# Indium vacancies: calculated defect formation energy, maximum shift of a host atom and maximum gap near the Fermi level

We calculated the defect formation energy, maximum shift of a host atom and maximum gap near the Fermi level of 17 indium vacancies with r2SCAN in the unnamed code, and the table collects the results.

| crystal | crystal structure | defect | defect formation energy (eV) | max. shift of a host atom (Å) | max. gap near the Fermi level (eV) |
|---|---|---|---|---|---|
| Al3InO6 | R3 | In vacancy, cell of 39 atoms | 8.3 | 0.3 | 3.734 |
| AlGa4In3P8 | Pm | In vacancy (site 1 of 3), cell of 31 atoms | 4.4 | 0.3 | 1.267 |
| In3As2P | Imm2 | In vacancy (next to 3 As and 1 P), cell of 29 atoms | 4.2 | 0.3 | 0.494 |
| Ga2In2Te5S | Cm | In vacancy (next to 1 S and 3 Te), cell of 29 atoms | 1.9 | 1.1 | 0.584 |
| GaIn5Sb2P4 | C222 | In vacancy (site 3 of 3), cell of 23 atoms | 3.7 | 0.2 | 0.398 |
| Al2GaInN4 | P-42m | In vacancy, cell of 31 atoms | 5.8 | 0.0 | 1.025 |
| InAlN2 | I-42d | In vacancy, cell of 31 atoms | 6.0 | 0.3 | 0.428 |
| ScAl2InO6 | R3 | In vacancy, cell of 39 atoms | 8.6 | 0.2 | 3.402 |
| ScInO3 | P6_3/mmc | In vacancy, cell of 29 atoms | 9.2 | 1.3 | 2.902 |
| Ga2InP3 | P6_3mc | In vacancy, cell of 35 atoms | 3.9 | 0.4 | 0.568 |
| InAgSe2 | I-42d | In vacancy, cell of 31 atoms | 4.0 | 0.2 | 0.574 |
| AlIn2Cu3O6 | C2/m | In vacancy, cell of 35 atoms | 5.1 | 0.3 | 1.204 |
| Sc3InN4 | R-3m | In vacancy, cell of 31 atoms | 5.5 | 0.1 | 1.332 |
| In4AsP3 | P3m1 | In vacancy (site 4 of 4), cell of 31 atoms | 4.5 | 0.4 | 0.749 |
| Al2GaInO6 | R3 | In vacancy, cell of 39 atoms | 8.4 | 0.2 | 3.118 |
| Ga3In2Sb5 | C2 | In vacancy, cell of 29 atoms | 2.7 | 0.4 | 0.347 |
| In5AgSe4S4 | P-42m | In vacancy (next to 4 S), cell of 27 atoms | 4.3 | 0.1 | 1.171 |

The largest maximum gap near the Fermi level belongs to the In vacancy in Al3InO6, at 3.734 eV. The smallest belongs to the In vacancy in Ga3In2Sb5, at 0.347 eV. A higher defect formation energy tends to go with a larger maximum gap near the Fermi level in this table. The tendency does not hold for the In vacancy in InAlN2 and the In vacancy in In5AgSe4S4. Although the In vacancy in InAlN2 has the higher defect formation energy, 6.0 eV compared with 4.3 eV, its maximum gap near the Fermi level of 0.428 eV is smaller than the 1.171 eV of the In vacancy in In5AgSe4S4. Of the crystals listed, 5 contain oxygen. Their mean maximum gap near the Fermi level is 2.872 eV, compared with 0.745 eV for the others.